For 18 crystals of space group R-3m, the Young's modulus and elastic constant C12 shown below come from calculations with SevenNet-0, run in SevenNet.

```
crystal,Young's modulus (GPa),C12 (GPa)
Ta8C5,252.54,200
Pb2SeS,54.72,27
LiScF4,66.26,51
CrMoC2,112.57,277
NaPd4Sb2,35.69,90
HgSbSe2,28.54,44
LiBiTe2,41.33,21
Sc4InN5,230.71,121
HfCrC2,277.51,102
Hf3V2N5,194.87,231
Nb2SiC,167.57,139
LaY4P5,106.46,50
In2Pd3Ge,44.00,103
LiY3Zn2Pd2,23.05,63
ScTaC2,313.53,154
CoNi3Pd4,139.64,105
TlBiTe2,31.69,15
Sc3InN4,227.00,123
```

Where the Young's modulus is higher, the elastic constant C12 is mostly higher too. Not every pair fits. With a Young's modulus of 277.51 GPa, HfCrC2 is ahead of CrMoC2 at 112.57 GPa, but its elastic constant C12 of 102 GPa is lower than the 277 GPa of CrMoC2. Pb2SeS and LiY3Zn2Pd2 break the pattern too: Pb2SeS has the higher Young's modulus of the two (54.72 GPa against 23.05 GPa), yet its elastic constant C12 of 27 GPa is lower than the 63 GPa of LiY3Zn2Pd2. Looking at Young's modulus alone, ScTaC2 leads with 313.53 GPa, and LiY3Zn2Pd2 trails with 23.05 GPa. For Young's modulus, the 5 crystals that contain carbon average 224.74 GPa, against 94.15 GPa for the others.